**Effective hole mass and minimum direct gap in crystals of space group Cm**

The table lists effective hole mass and minimum direct gap for 10 crystals of space group Cm. All values were calculated with mBJ in VASP. Before these calculations, all structures had been relaxed with r2SCAN.

```
crystal    hole mass (mₑ)  minimum direct gap (eV)
Mg2SiGeO6             3.6                    5.812
MgZnO2                1.7                    3.911
MgZn7O8               1.2                    2.870
ZrHfN2O               1.1                    2.842
MgZnS2                0.8                    4.400
Si7SnC8               0.7                    2.428
MgZnSe2               0.6                    3.397
Al6GaP7               0.4                    2.689
B6AsP5                0.3                    2.072
AlGa2As3              0.2                    1.722
```

The table shows a tendency: a larger minimum direct gap goes mostly with a larger effective hole mass. Against the trend, MgZnS2 has a larger minimum direct gap than MgZn7O8, 4.400 eV against 2.870 eV, and an effective hole mass that is smaller, 0.8 mₑ against 1.2 mₑ. The same break shows for MgZnSe2 against ZrHfN2O. With the larger minimum direct gap, 3.397 eV against 2.842 eV, MgZnSe2 still has an effective hole mass that is smaller, 0.6 mₑ against 1.1 mₑ. Only one element changes in the series MgZnO2 3.911 eV, MgZnS2 4.400 eV, MgZnSe2 3.397 eV. The minimum direct gap does not move in one direction down the group.